The elastic constant C12, transverse speed of sound and Grüneisen parameter of 13 crystals of three elements were computed at the PET-OMAD-S level with UPET 0.3.1. The table below gives the results.

```json
[
  {"crystal": "CaTiO3 (R-3)", "C12 (GPa)": 130, "transverse speed of sound (km/s)": 4.04, "Grüneisen parameter at 300 K": 1.17},
  {"crystal": "MgSnO3 (R-3)", "C12 (GPa)": 122, "transverse speed of sound (km/s)": 3.69, "Grüneisen parameter at 300 K": 1.21},
  {"crystal": "Ga2InN3 (P3m1)", "C12 (GPa)": 101, "transverse speed of sound (km/s)": 3.41, "Grüneisen parameter at 300 K": 0.84},
  {"crystal": "TaWN (P4/nmm)", "C12 (GPa)": 295, "transverse speed of sound (km/s)": 3.08, "Grüneisen parameter at 300 K": 1.57},
  {"crystal": "Al4SbAs3 (I-42m)", "C12 (GPa)": 46, "transverse speed of sound (km/s)": 3.00, "Grüneisen parameter at 300 K": 0.39},
  {"crystal": "Ga2AsP (I-42d)", "C12 (GPa)": 52, "transverse speed of sound (km/s)": 2.95, "Grüneisen parameter at 300 K": 0.48},
  {"crystal": "LiCu2Si (Heusler)", "C12 (GPa)": 96, "transverse speed of sound (km/s)": 2.91, "Grüneisen parameter at 300 K": 2.04},
  {"crystal": "NiSbS (P2_13)", "C12 (GPa)": 64, "transverse speed of sound (km/s)": 2.88, "Grüneisen parameter at 300 K": 1.57},
  {"crystal": "GaAlAs2 (P-4m2)", "C12 (GPa)": 25, "transverse speed of sound (km/s)": 2.86, "Grüneisen parameter at 300 K": 0.59},
  {"crystal": "HfNiGe (half-Heusler)", "C12 (GPa)": 96, "transverse speed of sound (km/s)": 2.63, "Grüneisen parameter at 300 K": 1.43},
  {"crystal": "Al3GaSb4 (I-42m)", "C12 (GPa)": 34, "transverse speed of sound (km/s)": 2.51, "Grüneisen parameter at 300 K": 0.37},
  {"crystal": "MgHgS2 (P3m1)", "C12 (GPa)": 52, "transverse speed of sound (km/s)": 1.72, "Grüneisen parameter at 300 K": 0.43},
  {"crystal": "In2HgSe4 (I-4)", "C12 (GPa)": 20, "transverse speed of sound (km/s)": 1.62, "Grüneisen parameter at 300 K": 0.52}
]
```

Crystals with a higher transverse speed of sound mostly had a higher elastic constant C12 as well. An exception appeared between Al4SbAs3 and HfNiGe. The transverse speed of sound was 3.00 km/s for Al4SbAs3 and 2.63 km/s for HfNiGe, but the elastic constant C12 was 46 GPa and 96 GPa, so the elastic constant C12 of Al4SbAs3 was lower. GaAlAs2 and MgHgS2 did not follow the tendency either. Although GaAlAs2 had the higher transverse speed of sound, 2.86 km/s to 1.72 km/s, its elastic constant C12 of 25 GPa was lower than the 52 GPa found for MgHgS2.